This table lists the surface energy and band gap of 14 films with (11-20) faces, as calculated with PBE in GPAW.

| crystal | crystal structure | film | surface energy (J/m²) | band gap (eV) |
|---|---|---|---|---|
| KNaCl2(11-20) | R-3m | 10.6 Å | 0.25 | 4.30 |
| NaCoO2(11-20) | P6_3/mmc | 7.3 Å | 1.49 | 0.00 |
| SrGe2(11-20) | CdI2 type | 8.4 Å | 0.59 | 0.00 |
| ZrSiC2(11-20) | P6_3mc | 5.0 Å | 1.44 | 0.00 |
| MnCrTe2(11-20) | P-3m1 | 6.3 Å | 0.54 | 0.00 |
| CaCN2(11-20) | R-3m | 9.3 Å | 0.63 | 2.77 |
| BaGeF6(11-20) | R-3m | 7.5 Å | 0.19 | 5.73 |
| AuPd(11-20) | R-3m | 10.1 Å | 1.24 | 0.00 |
| Rh(11-20) | hcp | 8.2 Å | 2.28 | 0.00 |
| Sc2TaNbN4(11-20) | P-6m2 | 7.7 Å | 2.84 | 0.00 |
| FeCo(11-20) | R-3m | 6.4 Å | 2.38 | 0.00 |
| TaMoCN(11-20) | P3m1 | 5.9 Å | 2.65 | 0.00 |
| Cd3TeSeS(11-20) | P3m1 | 4.4 Å | 0.18 | 1.97 |
| AgAu(11-20) | WC type | 10.2 Å | 0.89 | 0.00 |

Surface energy and band gap tend to move in opposite directions here: a larger band gap mostly comes with a lower surface energy. KNaCl2(11-20) and Cd3TeSeS(11-20) go against this tendency. The band gap of KNaCl2(11-20) is larger (4.30 eV against 1.97 eV), but its surface energy is higher (0.25 J/m² against 0.18 J/m²). Averaged over the 3 crystals that contain nitrogen, the surface energy is 2.04 J/m². For the rest it is 1.04 J/m².